Calculated defect formation energy and maximum shift of a host atom of lithium interstitials

Calculations with PBEsol, performed in VASP 6.6.1, provide the defect formation energy and maximum shift of a host atom of the 7 lithium interstitials shown below.

```
crystal   crystal structure                                                                      defect  defect formation energy (eV)  max. shift of a host atom (Å)
LaYO3                  P3m1                                           Li interstitial, cell of 31 atoms                          1.57                           0.35
Ba2Ag2CS              P-6m2                                           Li interstitial, cell of 25 atoms                          1.42                           0.22
BaO2                   Immm  Li interstitial, −1.6% biaxial strain in the (100) plane, cell of 25 atoms                          1.18                           0.22
Si2GeSn               P-4m2                                           Li interstitial, cell of 33 atoms                          0.01                           0.05
GaSb            zinc blende                                           Li interstitial, cell of 33 atoms                         -0.12                           0.09
CdO               rock salt                                           Li interstitial, cell of 33 atoms                         -0.35                           0.29
LiNbO3                  R3c                                           Li interstitial, cell of 41 atoms                         -0.69                           0.43
```

No clear relation between the maximum shift of a host atom and the defect formation energy is apparent in this table.